# On the density and mean nearest-neighbour distance of crystals that contain cadmium

Using UPET with PET-MAD-S 1.6+D3(BJ), we computed density and mean nearest-neighbour distance for 8 crystals that contain cadmium. The values follow. Only the mean atomic mass is not a calculated quantity, as it is set by the formula. These calculations say nothing about whether all of the crystals can be made. Some are known only on paper.

| crystal | density (g/cm³) | mean nearest-neighbour distance (Å) | mean atomic mass (u) |
|---|---|---|---|
| ZnCdBrCl3 (P3m1) | 4.25 | 2.5801 | 61 |
| CdS (zinc blende) | 4.80 | 2.5314 | 72 |
| MgZnCd2F8 (Immm) | 4.94 | 2.0275 | 39 |
| Be3Cd3Se5S (P3m1) | 5.03 | 2.3200 | 66 |
| Cd4TeS3 (P-43m) | 5.15 | 2.5818 | 84 |
| CdGeI4 (Pm) | 5.38 | 2.9939 | 115 |
| CdMoTeO6 (P-42_1m) | 5.76 | 1.8635 | 48 |
| CdCuAgGeTe4 (C2) | 6.03 | 2.6209 | 108 |

Where the mean nearest-neighbour distance is larger, the mean atomic mass is usually higher too. An exception: ZnCdBrCl3 has the larger mean nearest-neighbour distance (2.5801 Å against 2.5314 Å for CdS) but a lower mean atomic mass (61 u against 72 u).